Crystals of space group Pmmm that contain niobium: formation energy and lattice parameter a

Using GPAW at the r2SCAN level, the formation energy and lattice parameter a were obtained for 6 crystals of space group Pmmm that contain niobium. They are listed below.

| crystal | formation energy (eV/atom) | a (Å) |
|---|---|---|
| Ti2TaNbCu2Ru2 | -0.247 | 4.4010 |
| Nb3Al5 | -0.373 | 3.8704 |
| Ta3Nb5 | -0.001 | 3.3082 |
| Ta3NbRu4 | -0.332 | 3.0541 |
| HfTi2NbO8 | -3.237 | 3.0532 |
| TaNbO4 | -2.789 | 2.8788 |

The lattice parameter a and the formation energy tend to rise together. Ti2TaNbCu2Ru2 and Ta3Nb5 go against this: Ti2TaNbCu2Ru2 has the larger lattice parameter a (4.4010 Å against 3.3082 Å), yet its formation energy is lower (-0.247 eV/atom against -0.001 eV/atom). The lattice parameter a hardly differs between Ta3NbRu4 and HfTi2NbO8 (3.0541 Å, 3.0532 Å), while the formation energy does: -0.332 eV/atom against -3.237 eV/atom.